The table below lists the band gap, volume per atom and density I have calculated so far for 15 crystals that contain cadmium, using PBE+D3(BJ) in GPAW. Mean atomic masses follow from the formulas alone. They are not output of the calculations.

```
crystal        structure  band gap (eV)  volume per atom (Å³)  density (g/cm³)  mean atomic mass (u)
CdSiN2               R3m          0.000                 12.15              5.8                 42.13
CdCu2SnO4          P-3m1          0.000                 12.92              6.8                 52.78
Cd2C        antifluorite          0.000                 16.24              8.1                 78.94
CdS              WC type          0.000                 20.45              5.9                 72.23
CdSe             WC type          0.000                 23.20              6.8                 95.69
MgCdCl4             P2/c          4.012                 23.43              3.3                 46.42
CaMgCd2Cl8          P2/m          3.835                 24.76              3.2                 47.73
ZnCdSe2              R3m          0.714                 25.38              5.5                 83.93
CdHgS2               R3m          0.249                 25.50              6.1                 94.28
Cd2SeS              P3m1          0.757                 26.66              5.2                 83.96
ZnCdAsI              R3m          0.000                 30.48              5.2                 94.90
Cd2AsBr             P3m1          0.000                 30.93              5.1                 94.91
CdPbSeS            P-6m2          0.000                 32.13              5.6                107.66
Na2Cd3Te4          P-43m          1.027                 33.27              5.0                 99.29
MgCdI2Br2           Pmm2          2.269                 35.75              4.3                 91.72
```

As far as I can see, the volume per atom tends to follow the mean atomic mass: where the mean atomic mass is higher, the volume per atom is usually larger too. I note an exception in CdSe compared with Cd2SeS: its mean atomic mass is higher (95.69 u versus 83.96 u), while its volume per atom is smaller (23.20 Å³ versus 26.66 Å³). The same kind of exception appears for Cd2C and MgCdCl4. With 78.94 u, the mean atomic mass of Cd2C is higher than the 46.42 u of MgCdCl4, yet the volume per atom of Cd2C, 16.24 Å³, is smaller than that of MgCdCl4, 23.43 Å³. MgCdI2Br2 comes out with the largest volume per atom in the table, 35.75 Å³, while the smallest volume per atom, 12.15 Å³, belongs to CdSiN2.